Point defects in crystals that contain tellurium and their calculated distance to the site's neighbours and maximum atomic spin moment

The following table covers 10 point defects in crystals that contain tellurium. Their distance to the site's neighbours and maximum atomic spin moment are not measured values but results of r2SCAN calculations that I carried out with VASP 6.6.1.

| crystal | crystal structure | defect | mean distance to neighbours (Å) | max. spin moment of an atom (μB) |
|---|---|---|---|---|
| BeTe | zinc blende | Sn-doped, cell of 54 atoms | 2.512 | 0.496 |
| Sc2GeTe4 | – | Sb-doped, sheet, cell of 28 atoms | 3.091 | 0.230 |
| ScCuTeS | Pmm2 | Ti-doped, cell of 32 atoms | 2.363 | 0.803 |
| Cd3TeS2 | Cmc2_1 | Sb-doped, cell of 36 atoms | 2.818 | 0.248 |
| Rb2TeSe4 | C2/m | 16.7% Nb | 2.514 | 0.753 |
| Mg3Te2Se | I-4m2 | 6.67% Mn | 2.662 | 4.410 |
| MgCd2Te2Se | P3m1 | Bi-doped, cell of 24 atoms | 2.886 | 0.309 |
| Sb4Te3Se3 | – | Pb-doped, sheet, cell of 20 atoms | 3.063 | 0.076 |
| Rb2Te | antifluorite | P-doped, cell of 24 atoms | 3.599 | 0.346 |
| CrSiTe3 | – | Fe-doped, sheet, cell of 30 atoms | 2.699 | 3.323 |

Mg3Te2Se with 6.67% Mn has the largest maximum atomic spin moment in the table, at 4.410 μB, while Pb-doped Sb4Te3Se3 has the smallest, at 0.076 μB. The table shows a general trend of smaller distances to the site's neighbours in crystals with larger maximum atomic spin moments. The tendency does not hold for Fe-doped CrSiTe3 and Sn-doped BeTe. The maximum atomic spin moment is 3.323 μB for Fe-doped CrSiTe3 and 0.496 μB for Sn-doped BeTe, so it is larger for Fe-doped CrSiTe3, whereas the distance to the site's neighbours of Fe-doped CrSiTe3 (2.699 Å) is larger than that of Sn-doped BeTe (2.512 Å).